For 15 films that contain iron, the net spin moment per atom and work function were calculated with PBEsol in Quantum ESPRESSO and are given below. Geometries were taken from a prior relaxation with PBE.

| crystal | crystal structure | film | net moment per atom (μB) | work function (eV) |
|---|---|---|---|---|
| KFe2As2(101) | I4/mmm | 7.2 Å | 0.7 | 3.96 |
| AlFe(110) | – | 8 Å, Al at the surface | 0.7 | 4.66 |
| Fe2Ni2W(0001) | – | 8 Å, W at the surface | 0.8 | 3.80 |
| Al3Fe2(0001) | – | 12 Å, Fe at the surface | 1.0 | 4.87 |
| AlFe2Sn(110) | – | 8 Å, Sn at the surface | 1.1 | 4.28 |
| Fe3Cu3Pt2(111) | – | 9 Å, Cu at the surface | 1.2 | 4.85 |
| FeNi3(111) | – | 10 Å, Ni at the surface | 1.3 | 5.17 |
| Fe3Ni5Ru2(110) | – | 9 Å, Ru at the surface | 1.5 | 4.98 |
| FeNi(110) | – | 9 Å, Fe at the surface | 1.7 | 4.67 |
| Fe3Ni2(0001) | – | 8 Å, Fe at the surface | 2.0 | 3.92 |
| FeCo2(0001) | P-3m1 | 6.2 Å | 2.1 | 5.03 |
| Fe4Ni(001) | I4/mmm | 21.3 Å | 2.3 | 3.98 |
| FeCo(11-20) | WC type | 7.5 Å | 2.3 | 4.17 |
| MnFeNi(110) | – | 8 Å, Fe at the surface | 2.4 | 4.54 |
| Mn2FeCo(110) | F-43m | 4.0 Å | 2.9 | 4.52 |

The mean net spin moment per atom is 2.4 μB for the 3 crystals that contain cobalt and 1.4 μB for all others. In this set, knowing the net spin moment per atom gives no useful indication of the work function.